Density and minimum direct gap of crystals that contain zirconium

Below you will find 13 crystals that contain zirconium with their density and minimum direct gap, all of them computed with rev-vdW-DF2 in VASP 6.6.1.

| crystal | structure | density (g/cm³) | minimum direct gap (eV) |
|---|---|---|---|
| Zr3HfO8 | P-4m2 | 7.147 | 4.1 |
| ZrGeCl6 | P-31m | 2.768 | 2.5 |
| ZrTi2Pb3O9 | P4mm | 7.901 | 2.0 |
| ZrSnS4 | P3m1 | 4.089 | 1.5 |
| ZrHfS4 | P-3m1 | 4.966 | 1.5 |
| ZrS3 | P2_1/m | 3.756 | 1.2 |
| Zr3Hf2Se3S7 | P3m1 | 5.246 | 0.9 |
| Zr2Sn3Se5S5 | P3m1 | 4.966 | 0.9 |
| ZrHf4S10 | C2/m | 5.655 | 0.9 |
| ZrSn2Se3S3 | Cm | 4.922 | 0.5 |
| ZrHfSe4 | P2/c | 6.484 | 0.5 |
| Zr2HfTiS8 | P3m1 | 4.298 | 0.4 |
| ZrGeTe4 | Cmc2_1 | 6.311 | 0.3 |

In this table, the minimum direct gap and the density are not related in any clear way. Zr3HfO8 has the largest minimum direct gap in the table, 4.1 eV, and ZrGeTe4 the smallest, 0.3 eV.